The surface energy, mean nearest-neighbour distance and work function of films with (100) faces

Calculations with PBEsol in VASP 6.6.1 give the surface energy, mean nearest-neighbour distance and work function of 11 films with (100) faces, collected in the table.

| crystal | crystal structure | film | surface energy (J/m²) | mean nearest-neighbour distance (Å) | work function (eV) |
|---|---|---|---|---|---|
| Ni2Ir3(100) | C2/m | 11.3 Å | 3.01 | 2.535 | 5.49 |
| Au3Pd2(100) | C2/m | 12.1 Å | 1.57 | 2.752 | 5.14 |
| FeNi4(100) | C2/m | 10.7 Å | 2.71 | 2.409 | 4.95 |
| IrRe3(100) | I4/mmm | 3.9 Å | 3.82 | 2.509 | 4.85 |
| Ni3Cu4(100) | C2/m | 12.3 Å | 2.11 | 2.434 | 4.75 |
| CuAu3Sn4(100) | C2/m | 10.8 Å | 1.02 | 2.640 | 4.60 |
| Ti2O3(100) | Pnma | 7.8 Å | 1.07 | 1.981 | 4.55 |
| TiPtSi2(100) | Pmn2_1 | 8.1 Å | 1.31 | 2.494 | 4.46 |
| SrAl4(100) | I4/mmm | 6.6 Å | 0.95 | 2.803 | 3.89 |
| ScTaAl2(100) | Pmn2_1 | 3.8 Å | 1.80 | 2.655 | 3.88 |
| RbHg2(100) | Imma | 8.0 Å | 0.26 | 3.236 | 2.79 |

Among these crystals, the work function of Ni2Ir3(100) is largest, at 5.49 eV. That of RbHg2(100) is smallest, at 2.79 eV. Crystals with a larger work function tend to have a higher surface energy as well. The trend does not hold for CuAu3Sn4(100) and ScTaAl2(100). Although the work function of CuAu3Sn4(100) is larger (4.60 eV versus 3.88 eV), its surface energy, 1.02 J/m², is lower than that of ScTaAl2(100), 1.80 J/m². Averaged over the 3 crystals that contain nickel, the work function is 5.06 eV. The remaining crystals average 4.27 eV.